## Band gap on the k-point mesh and maximum atomic spin moment across a set of crystals that contain oxygen

Using VASP at the r2SCAN level, we computed the band gap on the k-point mesh and maximum atomic spin moment of 20 crystals that contain oxygen. The table collects these results. We did not relax the structures again, since they had already been relaxed with PBE+U. Gaps under 0.1 eV are given as zero. The mean atomic mass is included for comparison. It is taken from the formula and does not depend on the calculations.

```json
[
  {"crystal": "CaMn4Fe3O12", "structure": "R-3", "gap on the k-point mesh (eV)": 0.00, "max. spin moment of an atom (μB)": 4.01, "mean atomic mass (u)": 30.97},
  {"crystal": "NaVSi2O6", "structure": "C2/c", "gap on the k-point mesh (eV)": 0.99, "max. spin moment of an atom (μB)": 1.84, "mean atomic mass (u)": 22.61},
  {"crystal": "LaY3Mn4O12", "structure": "P-42m", "gap on the k-point mesh (eV)": 0.00, "max. spin moment of an atom (μB)": 3.77, "mean atomic mass (u)": 40.87},
  {"crystal": "SrV3O7", "structure": "Pmmn", "gap on the k-point mesh (eV)": 1.37, "max. spin moment of an atom (μB)": 1.05, "mean atomic mass (u)": 32.04},
  {"crystal": "Sr2LiMn3O6", "structure": "Fmmm", "gap on the k-point mesh (eV)": 0.22, "max. spin moment of an atom (μB)": 3.21, "mean atomic mass (u)": 36.92},
  {"crystal": "NiBiO2F2", "structure": "C2/c", "gap on the k-point mesh (eV)": 0.12, "max. spin moment of an atom (μB)": 1.87, "mean atomic mass (u)": 56.28},
  {"crystal": "SrV2Sb2O9", "structure": "Aea2", "gap on the k-point mesh (eV)": 2.11, "max. spin moment of an atom (μB)": 0.00, "mean atomic mass (u)": 41.22},
  {"crystal": "Ca3VRuO7", "structure": "I4mm", "gap on the k-point mesh (eV)": 0.00, "max. spin moment of an atom (μB)": 0.84, "mean atomic mass (u)": 32.02},
  {"crystal": "SrCaNi4O8", "structure": "Pmmn", "gap on the k-point mesh (eV)": 0.00, "max. spin moment of an atom (μB)": 1.12, "mean atomic mass (u)": 35.03},
  {"crystal": "TiMnCdO4", "structure": "Imma", "gap on the k-point mesh (eV)": 0.23, "max. spin moment of an atom (μB)": 4.46, "mean atomic mass (u)": 39.89},
  {"crystal": "Na2CoNiO3", "structure": "C2/c", "gap on the k-point mesh (eV)": 0.96, "max. spin moment of an atom (μB)": 2.53, "mean atomic mass (u)": 30.23},
  {"crystal": "Cr2Pb4O7", "structure": "Cmce", "gap on the k-point mesh (eV)": 0.94, "max. spin moment of an atom (μB)": 2.81, "mean atomic mass (u)": 80.37},
  {"crystal": "Ba2CrAlO5", "structure": "Imma", "gap on the k-point mesh (eV)": 1.86, "max. spin moment of an atom (μB)": 2.85, "mean atomic mass (u)": 48.18},
  {"crystal": "SrTa2Cr2O9", "structure": "Aea2", "gap on the k-point mesh (eV)": 1.25, "max. spin moment of an atom (μB)": 2.92, "mean atomic mass (u)": 49.82},
  {"crystal": "Sr4V2BiO9", "structure": "Cm", "gap on the k-point mesh (eV)": 0.00, "max. spin moment of an atom (μB)": 1.24, "mean atomic mass (u)": 50.33},
  {"crystal": "LaFe4Bi3O12", "structure": "Pm", "gap on the k-point mesh (eV)": 1.70, "max. spin moment of an atom (μB)": 4.01, "mean atomic mass (u)": 59.06},
  {"crystal": "MgZn8CoO10", "structure": "P3m1", "gap on the k-point mesh (eV)": 0.12, "max. spin moment of an atom (μB)": 2.64, "mean atomic mass (u)": 38.31},
  {"crystal": "Cs3VMn2O6", "structure": "P-1", "gap on the k-point mesh (eV)": 0.85, "max. spin moment of an atom (μB)": 3.64, "mean atomic mass (u)": 54.63},
  {"crystal": "RbFe2P6O18", "structure": "P-1", "gap on the k-point mesh (eV)": 0.00, "max. spin moment of an atom (μB)": 4.14, "mean atomic mass (u)": 24.85},
  {"crystal": "SrYNi2O5", "structure": "P4/mmm", "gap on the k-point mesh (eV)": 0.00, "max. spin moment of an atom (μB)": 1.32, "mean atomic mass (u)": 41.55}
]
```

We looked for a link between the band gap on the k-point mesh and the mean atomic mass in this table and found none that is clear. Averaged over the 3 crystals that contain chromium, the band gap on the k-point mesh is 1.35 eV. For the remaining crystals the average is 0.51 eV.